Maximum atomic spin moments for a set of crystals of three elements

The table below lists the maximum atomic spin moments of 11 crystals of three elements, as calculated with PBEsol in VASP. The geometries were not optimized anew: they had been relaxed beforehand with PBE. The mean atomic mass requires no calculation of the kind described above, since it is fixed by the formula.

```
crystal           max. spin moment of an atom (μB)  mean atomic mass (u)
Nb3V3Ga2 (R32)                                0.28                    71
In2FeS4 (spinel)                              3.25                    59
MnZnS2 (P3m1)                                 4.31                    46
CrFe3O6 (R3)                                  3.63                    32
CaMnBi2 (P4/nmm)                              3.65                   128
GeNi2O4 (I-42m)                               1.54                    36
MnCoNi6 (P4/mmm)                              3.34                    58
MnFe2Co3 (Cmmm)                               3.06                    57
KMn2As2 (I4/mmm)                              1.99                    60
TiCrC2 (P4/mmm)                               1.28                    31
HfTaFe4 (P6_3mc)                              1.64                    97
```

The largest maximum atomic spin moment in the table belongs to MnZnS2 (4.31 μB), the smallest to Nb3V3Ga2 (0.28 μB). In this table, the maximum atomic spin moment and the mean atomic mass show no clear relation to each other. The mean maximum atomic spin moment is 3.27 μB among the 5 crystals that contain manganese and 1.94 μB among the rest.